**Calculated formation energy and volume per atom of crystals of space group R-3m**

Listed below are the formation energy and volume per atom of 12 crystals of space group R-3m, as calculated with LDA in SIESTA 5.4.2. The mean atomic mass listed in the table is obtained from the formula alone, not from the calculations.

\begin{tabular}{lrrr}
\hline
crystal & mean atomic mass (u) & formation energy (eV/atom) & volume per atom (Å³) \\
\hline
CdSn2As2 & 100 & -0.07 & 23.665 \\
FePd & 81 & 0.07 & 12.844 \\
HfTa & 180 & 0.23 & 18.986 \\
HgSnS2 & 96 & -0.42 & 21.413 \\
MgPbS2 & 74 & -1.10 & 21.198 \\
CoNi4Si10 & 38 & -0.50 & 12.667 \\
MgPb3S4 & 97 & -0.90 & 23.389 \\
ZrNbC2 & 52 & -0.86 & 11.678 \\
ZnPbS2 & 84 & -0.60 & 19.998 \\
Pb4As2Te2S5 & 107 & -0.51 & 24.892 \\
GaAlAs2 & 62 & -0.16 & 18.410 \\
Bi3Se4 & 135 & -0.33 & 27.857 \\
\hline
\end{tabular}

- The largest volume per atom in the table is found for Bi3Se4 (27.857 Å³), and the smallest volume per atom for ZrNbC2 (11.678 Å³).
- In most cases, the mean atomic mass is higher where the volume per atom is larger.
- One deviation is seen for MgPb3S4 compared with HfTa: the volume per atom is larger for MgPb3S4 (23.389 Å³) than for HfTa (18.986 Å³), whereas the mean atomic mass of MgPb3S4 (97 u) is lower than that of HfTa (180 u).